# Calculated maximum shift of a host atom and outward shift of the neighbours of cobalt vacancies

The table below gives the calculated maximum shift of a host atom and outward shift of the neighbours of 10 cobalt vacancies, obtained with PET-OMat-S in UPET 0.3.1.

<table>
<tr><th>crystal</th><th>crystal structure</th><th>defect</th><th>max. shift of a host atom (Å)</th><th>mean outward shift of neighbours (Å)</th></tr>
<tr><td>MgCo2O4</td><td>spinel</td><td>Co vacancy, cell of 27 atoms</td><td>0.313</td><td>0.206</td></tr>
<tr><td>Nb2Co9W</td><td>R3m</td><td>Co vacancy (site 3 of 3), cell of 35 atoms</td><td>0.098</td><td>-0.016</td></tr>
<tr><td>MnCoF4</td><td>Cmm2</td><td>Co vacancy, cell of 23 atoms</td><td>0.357</td><td>0.253</td></tr>
<tr><td>CoRh</td><td>WC type</td><td>Co vacancy, +2% biaxial strain in the (0001) plane, cell of 35 atoms</td><td>0.058</td><td>0.006</td></tr>
<tr><td>MgCoO2</td><td>Pmn2_1</td><td>Co vacancy, cell of 31 atoms</td><td>0.488</td><td>0.340</td></tr>
<tr><td>CoNiCu</td><td>I4mm</td><td>Co vacancy, cell of 26 atoms</td><td>0.053</td><td>-0.015</td></tr>
<tr><td>Co2SiO4</td><td>spinel</td><td>Co vacancy, cell of 27 atoms</td><td>0.146</td><td>0.083</td></tr>
<tr><td>CoNi</td><td>R-3m</td><td>Co vacancy, cell of 31 atoms</td><td>0.029</td><td>-0.026</td></tr>
<tr><td>Al3CoNiRh</td><td>Immm</td><td>Co vacancy (site 1 of 2), cell of 23 atoms</td><td>0.101</td><td>-0.076</td></tr>
<tr><td>CoNi2Si6</td><td>Immm</td><td>Co vacancy, cell of 35 atoms</td><td>0.135</td><td>-0.118</td></tr>
</table>

Of these crystals, the Co vacancy in MgCoO2 has the largest outward shift of the neighbours, at 0.340 Å, whilst the Co vacancy in CoNi2Si6 has the smallest outward shift of the neighbours, at -0.118 Å. In most cases a crystal with a larger maximum shift of a host atom also has a larger outward shift of the neighbours.

Not every pair fits. The Co vacancy in CoNi2Si6 has a maximum shift of a host atom of 0.135 Å and the Co vacancy in CoNiCu one of 0.053 Å, yet the outward shift of the neighbours of the Co vacancy in CoNi2Si6 (-0.118 Å) is smaller than that of the Co vacancy in CoNiCu (-0.015 Å). The Co vacancy in Al3CoNiRh and the Co vacancy in CoRh are a further exception: the Co vacancy in Al3CoNiRh has the larger maximum shift of a host atom (0.101 Å against 0.058 Å), yet its outward shift of the neighbours is smaller (-0.076 Å against 0.006 Å). Of the crystals listed, 3 contain oxygen. Their mean outward shift of the neighbours is 0.210 Å, compared with 0.001 Å for the rest.